Crystals that contain zinc: lattice thermal conductivity at 300 K and formation energy

Calculations with PBEsol in VASP 6.6.1 were carried out for 8 crystals that contain zinc, and the resulting lattice thermal conductivity at 300 K and formation energy are tabulated below. Values of the mean atomic mass derive from the formula rather than from the calculations.

| crystal | structure | mean atomic mass (u) | lattice thermal conductivity at 300 K (W/(m K)) | formation energy (eV/atom) |
|---|---|---|---|---|
| ZnGaAgSe3 | Cm | 79.98 | 2.79 | -0.48 |
| LiZnSb | P6_3mc | 64.69 | 2.46 | -0.37 |
| ZnIn2S4 | spinel | 60.47 | 6.28 | -0.65 |
| MgZn2S3 | R3m | 41.87 | 15.65 | -1.00 |
| Ca2ZnN2 | I4/mmm | 34.71 | 11.24 | -0.81 |
| MgZn2O3 | Cmc2_1 | 33.84 | 25.92 | -1.90 |
| MgZn2O3 | I4/mmm | 33.84 | 12.42 | -1.87 |
| MgZnO2 | Pmmn | 30.42 | 11.86 | -2.11 |

Where the formation energy is higher, the lattice thermal conductivity at 300 K is usually lower. This does not hold for MgZn2S3 and MgZnO2. The formation energy of MgZn2S3 is higher, -1.00 eV/atom against -2.11 eV/atom, while its lattice thermal conductivity at 300 K is higher, 15.65 W/(m K) against 11.86 W/(m K).